Outward shift of the neighbours and maximum shift of a host atom of silicon vacancies in crystals that contain carbon

Listed here are 6 silicon vacancies in crystals that contain carbon with their outward shift of the neighbours and maximum shift of a host atom, calculated with MEAM in LAMMPS 22 Jul 2025.

```
crystal  crystal structure                                       defect  mean outward shift of neighbours (Å)  max. shift of a host atom (Å)
Si3C                  P3m1   Si vacancy (next to 3 C), cell of 35 atoms                                  0.08                           2.62
Si4C                   R3m   Si vacancy (site 8 of 8), cell of 29 atoms                                 −0.22                           0.44
Si7C                  Amm2   Si vacancy (site 2 of 5), cell of 31 atoms                                 −0.25                           0.42
Si5C                  P3m1   Si vacancy (site 1 of 5), cell of 23 atoms                                  0.02                           0.26
Si13C3                  Pm  Si vacancy (site 4 of 13), cell of 31 atoms                                  0.01                           0.09
SiC                   P3m1   Si vacancy (site 1 of 5), cell of 39 atoms                                 −0.01                           0.02
```

The maximum shift of a host atom shows no clear trend with the outward shift of the neighbours. The largest maximum shift of a host atom in the table is that of the Si vacancy in Si3C, 2.62 Å. The smallest is that of the Si vacancy in SiC, 0.02 Å.